Here I collect 12 single layers and give their mean nearest-neighbour distance and minimum direct gap, each calculated with PBE+D3(BJ) using GPAW.

| crystal | mean nearest-neighbour distance (Å) | minimum direct gap (eV) |
|---|---|---|
| Si2CO2 | 1.73 | 2.73 |
| SiP2 | 2.26 | 1.30 |
| ScInTe2S | 2.75 | 1.15 |
| SrIF | 2.81 | 4.67 |
| PtTeS | 2.53 | 1.29 |
| Ga5InSe4S2 | 2.43 | 2.17 |
| Pt4Te2Se3S3 | 2.49 | 0.59 |
| NbAlAs2Br2 | 2.53 | 0.78 |
| AsPTeSe2 | 2.51 | 0.47 |
| InSbSe3 | 2.77 | 1.28 |
| ZrSn3Se8 | 2.71 | 0.24 |
| Ga8Se7S | 2.45 | 2.17 |

In this table I see no clear relation between the minimum direct gap and the mean nearest-neighbour distance. Compare SiP2 with InSbSe3. With 1.30 eV and 1.28 eV, the two are almost alike in minimum direct gap, yet the mean nearest-neighbour distance is 2.26 Å for SiP2 and 2.77 Å for InSbSe3.